# Density, mean nearest-neighbour distance and density of states near the Fermi level across crystals of two elements

We ran PBE in GPAW on 15 crystals of two elements. What came out is the density, mean nearest-neighbour distance and density of states near the Fermi level you see in the table. The mean atomic mass is just the formula, worked out. No calculation needed.

```
crystal    structure  density (g/cm³)  mean nearest-neighbour distance (Å)  DOS within 0.2 eV of the Fermi level (states/eV per atom)  mean atomic mass (u)
Mo2C           P-3m1             8.98                                2.115                                                        0.5                  68.0
BP         rock salt             3.43                                2.162                                                        0.4                  20.9
NiP2            Pnnm             4.78                                2.224                                                        0.3                  40.2
Si3Ge             C2             3.38                                2.374                                                        0.1                  39.2
Cu5Ir           R-3m            10.38                                2.437                                                        0.6                  85.0
BeCu2    cubic Laves             6.12                                2.490                                                        0.5                  45.4
Pt2Ge          P-62m            16.20                                2.514                                                        0.2                 154.3
NiSb       rock salt             8.25                                2.628                                                        0.7                  90.2
Mg2Zn         I4/mmm             3.21                                2.853                                                        0.3                  38.0
NbAg       CsCl type             9.23                                2.863                                                        0.9                 100.4
GaIn            R-3m             6.55                                3.077                                                        0.4                  92.3
MgTl       CsCl type             7.60                                3.190                                                        0.4                 114.3
In3Pb2          C2/m             8.65                                3.388                                                        0.5                 151.8
InPb3          Fm-3m             9.94                                3.418                                                        0.6                 184.1
LuY          WC type             7.07                                3.471                                                        1.8                 131.9
```

For the density, the two ends are Pt2Ge at 16.20 g/cm³ and Mg2Zn at 3.21 g/cm³. Now compare the mean atomic mass with the density. A higher mean atomic mass mostly comes with a higher density.

Here's an exception. The mean atomic mass of LuY, 131.9 u, is higher than the 85.0 u of Cu5Ir. Even so, the density of LuY is lower: 7.07 g/cm³, where Cu5Ir has 10.38 g/cm³. Here is the reason LuY loses to Cu5Ir in density. Its atoms spread out more, 31.00 Å³ versus 13.60 Å³ per atom. The atoms are heavier, yes. But the volume term wins. Here's a pair worth a look. Mean atomic mass: 154.3 u for Pt2Ge, 151.8 u for In3Pb2. Close. Density: 16.20 g/cm³ and 8.65 g/cm³. Not close.